## Calculated distance to the site's neighbours and substitution energy of point defects in crystals that contain sulfur

Here we look at 15 point defects in crystals that contain sulfur. Their distance to the site's neighbours and substitution energy were calculated in the unnamed code with r2SCAN+rVV10, and the table below shows the results.

| crystal | crystal structure | defect | mean distance to neighbours (Å) | substitution energy (eV) |
|---|---|---|---|---|
| GeS | Pnma | P-doped, cell of 32 atoms | 2.39 | 1.64 |
| Zn2GaCuS4 | I-42m | Ag-doped, cell of 32 atoms | 2.46 | 2.16 |
| MoS2 | P6_3/mmc | Ga-doped, cell of 24 atoms | 2.44 | 4.87 |
| Pt2Sn3S10 | C2/m | Cl-doped, cell of 45 atoms | 2.74 | 0.12 |
| WS2 | P6_3/mmc | Se-doped, cell of 24 atoms | 2.52 | 0.59 |
| Pd2Te2SeS | P3m1 | N-doped, cell of 36 atoms | 2.18 | 3.81 |
| Ga3Se2S | P3m1 | Bi-doped, cell of 36 atoms | 2.65 | 2.67 |
| Cu2ZnSnS4 | I-42m | Bi-doped, cell of 32 atoms | 2.66 | 2.52 |
| TaWSe2S2 | P3m1 | Br-doped, cell of 24 atoms | 2.61 | 0.82 |
| SnS2 | P6_3mc | Pt-doped, cell of 24 atoms | 2.41 | 0.11 |
| WMo3Te5S3 | Cm | F-doped, cell of 24 atoms | 2.37 | -0.22 |
| GeSb4Te6S | P-3m1 | Cd-doped, cell of 48 atoms | 3.04 | -0.39 |
| CrMo3Se4S4 | P3m1 | Sb-doped, cell of 36 atoms | 2.58 | 5.13 |
| ZrS2 | CdI2 type | Na-doped, cell of 27 atoms | 2.73 | 6.85 |
| SiS2 | CdI2 type | Se-doped, cell of 54 atoms | 2.42 | 0.59 |

A plot of the substitution energy against the distance to the site's neighbours would show the points scattered without a clear trend. With distances to the site's neighbours of 2.44 Å and 2.42 Å, Ga-doped MoS2 and Se-doped SiS2 are practically alike in this respect, but their substitution energies of 4.87 eV and 0.59 eV are clearly apart. Of all the crystals here, Cd-doped GeSb4Te6S has the largest distance to the site's neighbours (3.04 Å), while N-doped Pd2Te2SeS has the smallest (2.18 Å). In what follows the defects are neutral, and the energies assume that atoms are exchanged with the pure elements.